For 9 crystals that contain copper, the Fermi velocity and density of states near the Fermi level were calculated with r2SCAN+rVV10 using VASP 6.6.1, and the results are collected in the table below. Each crystal structure was first relaxed with PBE+D3(BJ), and the calculations were then performed on the relaxed structures. The mean atomic mass is determined by the formula and does not depend on the calculations.

| crystal | structure | mean Fermi velocity (×10⁵ m/s) | mean atomic mass (u) | DOS within 0.2 eV of the Fermi level (states/eV per atom) |
|---|---|---|---|---|
| ScCuAsCl | R3m | 2.6 | 55 | 0.85 |
| AlCuBrN | R3m | 3.3 | 46 | 0.35 |
| CuSe | P4/nmm | 4.5 | 71 | 0.67 |
| CuSe | wurtzite | 5.0 | 71 | 0.71 |
| CuScO2 | P4/mmm | 5.3 | 35 | 0.29 |
| GaCuO2 | P4mm | 5.3 | 41 | 0.34 |
| InCuO2 | P4mm | 5.8 | 53 | 0.28 |
| CuSe | rock salt | 8.5 | 71 | 0.49 |
| CuSbSe2 | P4mm | 9.5 | 86 | 0.22 |

As the density of states near the Fermi level becomes higher, the Fermi velocity mostly becomes lower, with some exceptions. CuSe (rock salt) and CuScO2 go against this tendency. The density of states near the Fermi level is higher for CuSe (rock salt) (0.49 states/eV per atom) than for CuScO2 (0.29 states/eV per atom), whereas the Fermi velocity of CuSe (rock salt), 8.5 ×10⁵ m/s, is higher than that of CuScO2, 5.3 ×10⁵ m/s.

At the top of the range for density of states near the Fermi level is ScCuAsCl, with 0.85 states/eV per atom. At the bottom is CuSbSe2, with 0.22 states/eV per atom. For the 3 crystals that contain oxygen, the mean density of states near the Fermi level comes to 0.30 states/eV per atom. For all other crystals it is 0.55 states/eV per atom.